Consider 11 sheets that contain germanium. For each of them, layer spacing and energy above the bulk were calculated with rev-vdW-DF2, using Quantum ESPRESSO, and the results are collected in the table.

```
crystal,form,layer spacing (Å),energy above the bulk (J/m²)
TlGeF3,2 layers,7.003,0.252
GeSnSe2S2,2 layers,6.059,0.290
Al2Ge2S5,2 layers,15.116,0.307
Ge2BiSbS5,2 layers,15.526,0.328
GeC,5 layers,3.609,0.343
GeBi2Te2S2,2 layers,13.393,0.349
InGeBiTe4,2 layers,13.845,0.377
GeSb2Te2S2,2 layers,13.222,0.417
MgSi2GeO6,2 layers,6.119,0.425
AlGe2SbS5,2 layers,15.331,0.434
GeSb2Te3S,2 layers,13.492,0.489
```

If the crystals are sorted by layer spacing, the energy above the bulk column does not follow in any clear way. Similar layer spacing does not guarantee similar energy above the bulk, as Al2Ge2S5 (15.116 Å, 0.307 J/m²) and AlGe2SbS5 (15.331 Å, 0.434 J/m²) show.